# Computed values of maximum atomic spin moment and gap between filled and empty levels across point defects in crystals that contain oxygen

For 7 point defects in crystals that contain oxygen, the maximum atomic spin moment and gap between filled and empty levels were calculated with BEEF-vdW using VASP. The results are collected in the following table. All calculations were performed on structures that had been relaxed beforehand with HSE06.

```json
[
  {"crystal": "YGaO3", "crystal structure": "Pnma", "defect": "P-doped, cell of 40 atoms", "max. spin moment of an atom (μB)": 0.335, "gap between filled and empty levels (eV)": 0.98},
  {"crystal": "Sr2Hf3O8", "crystal structure": "C2/m", "defect": "P-doped, cell of 26 atoms", "max. spin moment of an atom (μB)": 0.335, "gap between filled and empty levels (eV)": 0.75},
  {"crystal": "SrZrO3", "crystal structure": "Pnma", "defect": "4.17% P", "max. spin moment of an atom (μB)": 0.327, "gap between filled and empty levels (eV)": 0.65},
  {"crystal": "Li2O", "crystal structure": "Pnma", "defect": "As-doped, cell of 48 atoms", "max. spin moment of an atom (μB)": 0.323, "gap between filled and empty levels (eV)": 0.54},
  {"crystal": "HfO2", "crystal structure": "Pca2_1", "defect": "6.25% H", "max. spin moment of an atom (μB)": 0.191, "gap between filled and empty levels (eV)": 0.38},
  {"crystal": "AlWO4", "crystal structure": "C2/m", "defect": "Br-doped, cell of 36 atoms", "max. spin moment of an atom (μB)": 0.285, "gap between filled and empty levels (eV)": 0.17},
  {"crystal": "SnO2", "crystal structure": "P4_2/mnm", "defect": "Ir-doped, cell of 24 atoms", "max. spin moment of an atom (μB)": 0.644, "gap between filled and empty levels (eV)": 0.10}
]
```

At the two ends of the range in gap between filled and empty levels are Ir-doped SnO2, with 0.10 eV, and P-doped YGaO3, with 0.98 eV. No clear relation between the gap between filled and empty levels and the maximum atomic spin moment can be seen in this table.